The maximum gap near the Fermi level and maximum atomic spin moment in the following table were computed in GPAW with HSE06@PBE, for 14 point defects in crystals that contain aluminium. The crystal structures were relaxed beforehand with a different method, r2SCAN.

| crystal | crystal structure | defect | max. gap near the Fermi level (eV) | max. spin moment of an atom (μB) |
|---|---|---|---|---|
| AlBN2 | P3m1 | Si-doped, cell of 36 atoms | 3.0 | 0.121 |
| AlPO4 | C222_1 | Pb-doped, cell of 24 atoms | 4.5 | 0.188 |
| Al5BN6 | R3 | Ge-doped, cell of 48 atoms | 3.3 | 0.168 |
| AlInO3 | R32 | N-doped, cell of 40 atoms | 2.2 | 0.250 |
| Al3Ga2InN6 | Cm | C-doped, cell of 36 atoms | 1.3 | 0.179 |
| ZnAlGaS4 | I-4 | Bi-doped, cell of 35 atoms | 2.0 | 0.216 |
| LaAlO3 | Cmcm | Ge-doped, cell of 30 atoms | 2.8 | 0.176 |
| K2NaAlF6 | Fm-3m | Zn-doped, cell of 40 atoms | 6.3 | 0.448 |
| ZnAl2S4 | I-4 | 10% Ge | 2.2 | 0.147 |
| Al2SiO5 | P-1 | Si vacancy (site 1 of 2), cell of 31 atoms | 3.9 | 0.515 |
| Al4GeO8 | C2/m | Al interstitial, cell of 27 atoms | 2.8 | 0.160 |
| AlF3 | R-3c | F vacancy, cell of 31 atoms | 6.3 | 0.099 |
| Al4CdO7 | C2/c | 6.25% Hg | 3.0 | 0.184 |
| NaAlI4 | Pnma | Mg-doped, cell of 24 atoms | 2.6 | 0.188 |

The smallest maximum atomic spin moment belongs to the F vacancy in AlF3, at 0.099 μB. The largest belongs to the Si vacancy in Al2SiO5, at 0.515 μB. Comparing the maximum atomic spin moment with the maximum gap near the Fermi level, there is no clear relation between them for this set of crystals.